Crystals of space group R-3m: minimum optical phonon frequency and elastic constant C44

In this section we compare 8 crystals of space group R-3m. With MACE-MPA-0 in MACE, we calculate their minimum optical phonon frequency and elastic constant C44, which the table lists.

| crystal | min. optical phonon at Γ (cm⁻¹) | C44 (GPa) |
|---|---|---|
| Hf5Al2C3 | 46 | 104.40 |
| Zr3CrN4 | 97 | 123.22 |
| RbKCd2O3 | −174 | 0.78 |
| Mg3Zn2O5 | 89 | 65.18 |
| Cu3Pd3Sn2 | 58 | 19.44 |
| SrAg4P2 | 58 | 22.16 |
| CdPb3Te4 | 29 | 18.90 |
| CsIBr2 | 47 | 2.58 |

Crystals with a higher minimum optical phonon frequency tend to have a higher elastic constant C44 as well. The trend breaks for Cu3Pd3Sn2 and Hf5Al2C3. Although the minimum optical phonon frequency of Cu3Pd3Sn2 is higher (58 cm⁻¹, compared with 46 cm⁻¹ for Hf5Al2C3), the elastic constant C44 of Cu3Pd3Sn2 is lower (19.44 GPa, compared with 104.40 GPa). The minimum optical phonon frequency ranges from −174 cm⁻¹ for RbKCd2O3 up to 97 cm⁻¹ for Zr3CrN4. We list imaginary phonon frequencies as negative numbers in the table. Whenever one appears, the structure is not stable in the form we give it.